### Results for crystals that contain vanadium: elastic constant C33, elastic constant C44 and shear modulus

This table summarises the elastic constant C33, elastic constant C44 and shear modulus of 9 crystals that contain vanadium. Each value comes from a MACE-MPA-0 calculation run in MACE 0.3.16.

```
crystal	C33 (GPa)	C44 (GPa)	shear modulus (GPa)
VFeB (P-62m)	277	159.4	131.82
VCo3 (I4/mmm)	311	135.3	105.85
HfV2O6 (P-3m1)	324	132.9	77.54
VMnP (P4/nmm)	377	91.8	70.88
Ta2VN3 (P-6)	437	76.5	68.07
V2SiS2N2 (P-6m2)	307	50.6	67.30
V7Ru (I4/mmm)	338	53.1	66.80
V3FeSi4 (R3)	181	53.9	53.11
Hf3V2Al3 (P6_3/mcm)	190	44.2	41.75
```

As a rule, though not in every case, the shear modulus is higher where the elastic constant C44 is higher. The tendency does not hold for V3FeSi4 and V2SiS2N2. The elastic constant C44 is 53.9 GPa for V3FeSi4 and 50.6 GPa for V2SiS2N2, while the shear modulus is 53.11 GPa and 67.30 GPa respectively, so the shear modulus of V3FeSi4 is lower.